We calculated the densities of states near the Fermi level of 9 crystals that contain niobium with PBEsol in VASP 6.6.1. The table collects the results. Prior to these calculations, the structures were relaxed with PBE. The column of mean atomic mass comes from the formula, not from the calculations.

| crystal | structure | DOS within 0.2 eV of the Fermi level (states/eV per atom) | mean atomic mass (u) |
|---|---|---|---|
| TiNbSi2Ge2 | C2 | 0.29 | 57.0 |
| TaNb4N5 | C2/m | 0.39 | 62.3 |
| Ti2TaNbN4 | P2/m | 0.44 | 53.2 |
| Ti2NbN3 | P-3m1 | 0.45 | 38.4 |
| NbSiC2 | R3m | 0.46 | 36.3 |
| TaNb2VC3 | R3m | 0.47 | 64.8 |
| TiNb3Ru5W | Pm | 0.67 | 101.6 |
| NbReSi | P-62m | 0.71 | 102.4 |
| TaNbCoRu5 | Immm | 1.16 | 104.8 |

Among these crystals, TaNbCoRu5 has the highest density of states near the Fermi level, at 1.16 states/eV per atom, and TiNbSi2Ge2 the lowest density of states near the Fermi level, at 0.29 states/eV per atom. A higher mean atomic mass mostly goes with a higher density of states near the Fermi level. Compared with NbSiC2, TiNbSi2Ge2 has the higher mean atomic mass (57.0 u against 36.3 u), yet its density of states near the Fermi level is lower, at 0.29 states/eV per atom against 0.46 states/eV per atom.

Calculations of this kind do not establish that each of these crystals can be prepared, and some are purely hypothetical.